Tellurium vacancies: gap between filled and empty levels, maximum shift of a host atom, defect formation energy and outward shift of the neighbours

Each row of the table is one of 8 tellurium vacancies, and the columns give its gap between filled and empty levels, maximum shift of a host atom, defect formation energy and outward shift of the neighbours. The numbers were calculated in the unnamed plane-wave code with rVV10.

| crystal | crystal structure | defect | gap between filled and empty levels (eV) | max. shift of a host atom (Å) | defect formation energy (eV) | mean outward shift of neighbours (Å) |
|---|---|---|---|---|---|---|
| ThTe2I2 | C2/m | Te vacancy (site 2 of 2), cell of 29 atoms | 0.66 | 1.35 | 0.6 | -1.3 |
| Ge4SnTe4S | R3m | Te vacancy (site 2 of 4), cell of 29 atoms | 0.00 | 0.51 | 2.4 | -0.4 |
| WMo3Te7S | Cm | Te vacancy (site 1 of 7), cell of 23 atoms | 0.20 | 0.17 | 2.5 | -0.1 |
| Mo2Te3S | P3m1 | Te vacancy (site 2 of 3), cell of 23 atoms | 0.14 | 0.13 | 2.3 | -0.1 |
| GeBi2Te4 | R3m | Te vacancy (next to 3 Bi and 3 Ge), cell of 27 atoms | 0.20 | 0.19 | 1.7 | -0.1 |
| MoTe2 | R3m | Te vacancy (site 1 of 2), cell of 35 atoms | 0.45 | 0.17 | 2.2 | -0.1 |
| Mo4Te5S3 | Cm | Te vacancy (site 3 of 5), cell of 23 atoms | 0.00 | 0.09 | 2.6 | -0.1 |
| ScGe2SbTe5 | P3m1 | Te vacancy (next to 3 Sc), cell of 35 atoms | 0.00 | 0.26 | 3.0 | 0.1 |

The highest defect formation energy here is that of the Te vacancy in ScGe2SbTe5, 3.0 eV, and the lowest is that of the Te vacancy in ThTe2I2, 0.6 eV. The gap between filled and empty levels and the defect formation energy mostly move in opposite directions: a larger gap between filled and empty levels usually comes with a lower defect formation energy. The Te vacancy in WMo3Te7S and the Te vacancy in Mo2Te3S go against this tendency. The Te vacancy in WMo3Te7S has the larger gap between filled and empty levels of the two (0.20 eV against 0.14 eV), yet its defect formation energy (2.5 eV) is higher than that of the Te vacancy in Mo2Te3S (2.3 eV).

Defect energies in this set are for neutral defects, with atoms exchanged with the pure elements.